## Data set on crystals of two elements, with mean nearest-neighbour distance, density of states near the Fermi level and formation energy

This entry records mean nearest-neighbour distance, density of states near the Fermi level and formation energy of 9 crystals of two elements. The values were calculated with r2SCAN, using VASP.

```
crystal,structure,mean nearest-neighbour distance (Å),DOS within 0.2 eV of the Fermi level (states/eV per atom),formation energy (eV/atom)
NaHg,CsCl type,3.1757,0.4,-0.265
ZrAg,CsCl type,2.9686,1.6,0.054
PtPb2,fluorite,2.9282,0.5,-0.232
ZrGa3,I4/mmm,2.7957,0.2,-0.525
TaCu,R-3m,2.7807,0.7,0.312
TaSi2,P6_222,2.5669,0.3,-0.448
Ga2Mo3,P4/mbm,2.5246,0.7,0.035
VMn3,Cu3Au type,2.5086,1.4,0.436
WS,WC type,2.4772,0.8,0.170
```

On the whole, a higher density of states near the Fermi level went with a higher formation energy in this table. Against this tendency, ZrAg had a higher density of states near the Fermi level than TaCu (1.6 states/eV per atom and 0.7 states/eV per atom) but a lower formation energy (0.054 eV/atom and 0.312 eV/atom). In formation energy, the table spanned -0.525 eV/atom (ZrGa3) to 0.436 eV/atom (VMn3).